Table of density and volume per atom for crystals of three elements

For 12 crystals of three elements, the density and volume per atom were calculated with PET-OMAD-S using UPET, and the results are collected in the following table. The mean atomic mass is not a result of the calculations. It follows directly from the chemical formula.

```
crystal   structure  density (g/cm³)  volume per atom (Å³)  mean atomic mass (u)
Ga4AsP3         R3m             4.47                20.729                  55.8
K3AuO         Pm-3m             3.91                28.068                  66.1
Cs4ClF3       Pm-3m             4.16                31.162                  78.0
SiPbC2       P6_3mc             7.69                14.000                  64.8
YHO2         Pmn2_1             4.50                11.239                  30.5
Ge2SeS         R-3m             5.26                20.233                  64.1
LiNi3H4       Pm-3m             6.37                 6.096                  23.4
BaBe2N2      I4/mcm             4.60                13.237                  36.7
NaHS         Pmc2_1             1.44                21.569                  18.7
Cd2Os2O7      Fd-3m             9.10                11.896                  65.2
Zn3MoN4      Pmc2_1             5.86                12.334                  43.5
WSiC2         I-42d             8.47                11.571                  59.0
```

As a rule, though not without exceptions, the crystals whose volume per atom is larger are those whose density is lower. A case that does not fit is that of SiPbC2 and YHO2. The volume per atom is 14.000 Å³ for SiPbC2 and 11.239 Å³ for YHO2, and the density is 7.69 g/cm³ and 4.50 g/cm³, so the crystal with the larger volume per atom here has the higher density. The atoms of SiPbC2 are heavier on average than those of YHO2, at 64.8 u against 30.5 u. This is why SiPbC2 is denser even though each of its atoms occupies more volume. Cd2Os2O7 and LiNi3H4 also do not follow the tendency. Of the two, Cd2Os2O7 has the larger volume per atom, 11.896 Å³ against 6.096 Å³. Its density, however, is higher, at 9.10 g/cm³ against 6.37 g/cm³ for LiNi3H4. Despite its larger volume per atom, Cd2Os2O7 has the higher density. Its atoms have a mean mass of 65.2 u, while those of LiNi3H4 have a mean mass of 23.4 u, and this difference accounts for the result. The volume per atom ranges from 6.096 Å³ for LiNi3H4 to 31.162 Å³ for Cs4ClF3.